In Quantum ESPRESSO, with PBEsol, the birefringence and lattice parameter a were calculated for 9 crystals of space group I4/mcm, and the table reports the results.

<table>
<tr><th>crystal</th><th>birefringence, extraordinary less ordinary index</th><th>a (Å)</th></tr>
<tr><td>KHCl2</td><td>-0.1423</td><td>6.84</td></tr>
<tr><td>SrTiO3</td><td>0.0066</td><td>5.49</td></tr>
<tr><td>CaTiO3</td><td>0.0119</td><td>5.34</td></tr>
<tr><td>K3ZnH5</td><td>0.0192</td><td>7.35</td></tr>
<tr><td>SrHfO3</td><td>0.0322</td><td>5.71</td></tr>
<tr><td>SrZrO3</td><td>0.0323</td><td>5.74</td></tr>
<tr><td>NaAuF4</td><td>0.0434</td><td>5.65</td></tr>
<tr><td>KIF4</td><td>0.0546</td><td>6.32</td></tr>
<tr><td>KClF4</td><td>0.1110</td><td>6.12</td></tr>
</table>

Among these crystals, KClF4 has the highest birefringence, at 0.1110, while KHCl2 has the lowest, at -0.1423. For these crystals, knowing the lattice parameter a says little about the birefringence. Down one group of the periodic table, the series SrTiO3 0.0066, SrZrO3 0.0323, SrHfO3 0.0322 shows a birefringence that goes up at some steps and down at others.